For 14 crystals of four elements, the formation energy, effective hole mass and minimum direct gap were calculated with the unnamed plane-wave code at the r2SCAN+D3(BJ)-ATM level. The results are given in the table.

```
crystal       structure  formation energy (eV/atom)  hole mass (mₑ)  minimum direct gap (eV)
Ga2In2Se3S         P3m1                      −0.676           0.307                      1.1
Mg2Zn2CdTe5        Imm2                      −0.727           0.383                      2.0
ScHfTaO6         P4_2nm                      −3.586           2.064                      4.0
ZrHfGe2O8            Cm                      −2.713           2.850                      4.8
AlInCdO4            R3m                      −2.147           2.728                      1.7
Zn8Te2Se3S3        P3m1                      −0.785           0.340                      0.8
HfPtSe2S2          P2/m                      −1.035           0.605                      1.0
Al2GaIn2N5          R3m                      −0.732           0.456                      1.1
In2Cu2SeS3           C2                      −0.653           0.263                      0.3
Mg2Zn2CdSe5        Imm2                      −1.056           0.478                      2.0
BaHfAl2O6           R32                      −3.181           1.076                      3.8
SrCdSn2P4           I-4                      −0.316           0.233                      0.5
Bi2Sb2Te3Se3         Cm                      −0.241           0.275                      0.7
YV2InO8             I-4                      −2.769           2.354                      2.5
```

A larger minimum direct gap is, in most cases, accompanied by a lower formation energy. Not every pair fits. For Mg2Zn2CdTe5 the minimum direct gap is 2.0 eV and the formation energy is −0.727 eV/atom. For HfPtSe2S2 they are 1.0 eV and −1.035 eV/atom. The formation energy of Mg2Zn2CdTe5 is higher, although its minimum direct gap is larger. The extremes of the minimum direct gap are given by ZrHfGe2O8 with 4.8 eV at the upper end and by In2Cu2SeS3 with 0.3 eV at the lower end.